**Crystals of four elements compared by effective hole mass and density**

Each row is one of 15 crystals of four elements. The columns give effective hole mass and density. Every value was calculated with r2SCAN, using GPAW.

| crystal | structure | hole mass (mₑ) | density (g/cm³) |
|---|---|---|---|
| Al2Ga3InSb6 | P3m1 | 0.11 | 5.1 |
| Ba2ZrSnO6 | Fm-3m | 1.19 | 6.7 |
| Mg4SiGeO8 | P3m1 | 3.74 | 3.6 |
| Al6SbAs4P | C222 | 0.29 | 3.6 |
| HfTiSn2O8 | Imm2 | 1.72 | 6.9 |
| Cu2AgPSe4 | I-42m | 0.20 | 5.5 |
| ZrSi2GeO8 | C2/m | 1.53 | 5.1 |
| ZrSnPb2O6 | Amm2 | 0.67 | 8.4 |
| CaTi2PbO6 | P4/mmm | 0.49 | 6.1 |
| Ca2TiSnO6 | P4/mmm | 1.17 | 4.7 |
| ZnIn4CdS8 | F-43m | 0.98 | 4.7 |
| MgTiAl2O6 | P4/mmm | 0.72 | 3.9 |
| Na6ZnSe2S2 | Cmc2_1 | 0.75 | 2.8 |
| Al2Ga3InAs6 | P3m1 | 0.22 | 4.8 |
| TiSnPb2O6 | Pmm2 | 0.60 | 8.5 |

Knowing the effective hole mass of a crystal here says little about its density. TiSnPb2O6 has the highest density in the table: 8.5 g/cm³. Na6ZnSe2S2 has the lowest: 2.8 g/cm³. The 3 crystals that contain lead have a mean density of 7.7 g/cm³. The others average 4.8 g/cm³.